**Birefringence and Young's modulus computed for crystals of space group R-3 that contain oxygen**

This section treats 12 crystals of space group R-3 that contain oxygen. The table gives their birefringence and Young's modulus, each computed with PBE in VASP.

```
crystal    birefringence, extraordinary less ordinary index  Young's modulus (GPa)
Sc2AlBiO6                                             -0.37                  179.3
MgSiO3                                                -0.04                  295.7
Ti2SnPbO6                                             -0.27                   91.2
Li6MoO6                                                0.10                  124.1
Li2WGeO6                                               0.10                  266.2
LiTaO3                                                -0.36                   83.4
MgSnO3                                                -0.10                  189.7
Sc2SnPbO6                                             -0.19                  146.9
NaLiN2O6                                              -0.25                   44.2
MgGeO3                                                -0.10                  237.7
LiNbO3                                                -0.42                   89.7
Li2TaNbO6                                              0.11                  240.4
```

Li2TaNbO6 shows the highest birefringence in the table (0.11), while LiNbO3 shows the lowest (-0.42). The table shows a general tendency for the Young's modulus to rise as the birefringence rises. Compare Li6MoO6 with MgSnO3. The birefringence of Li6MoO6 is higher (0.10 against -0.10), while its Young's modulus is lower (124.1 GPa against 189.7 GPa).